### Mean nearest-neighbour distance and band gap of sheets that contain cadmium

These are calculated values, not measured ones: mean nearest-neighbour distance and band gap for 19 sheets that contain cadmium, computed with PBEsol using GPAW.

```
crystal      mean nearest-neighbour distance (Å)  band gap (eV)
ZnCdCl4                                     2.48          4.135
ZnCdF4                                      2.08          3.977
CdGeCl6                                     2.35          2.658
CdIBr                                       2.85          2.597
CdSnS2                                      2.49          1.769
CdSnP2S6                                    2.19          1.766
CdSnO2                                      2.19          1.683
CdPO3                                       1.72          1.595
CdGe5O6                                     1.98          1.329
CdSnAs2S6                                   2.30          1.046
Cd2Sn2P2IBr                                 2.72          0.931
CdSnSb2S6                                   2.45          0.756
Cd2SbPO6                                    1.86          0.499
Cd2SeS                                      2.66          0.184
Cd2TeSe                                     2.79          0.000
CdFePBr                                     2.46          0.000
Cd4TeSe3                                    2.76          0.000
CdSnS3                                      2.54          0.000
Cd2FeO6                                     1.92          0.000
```

In this table the mean nearest-neighbour distance and the band gap show no clear relation. The 3 crystals that contain selenium have a mean band gap of 0.061 eV, against 1.546 eV for the rest.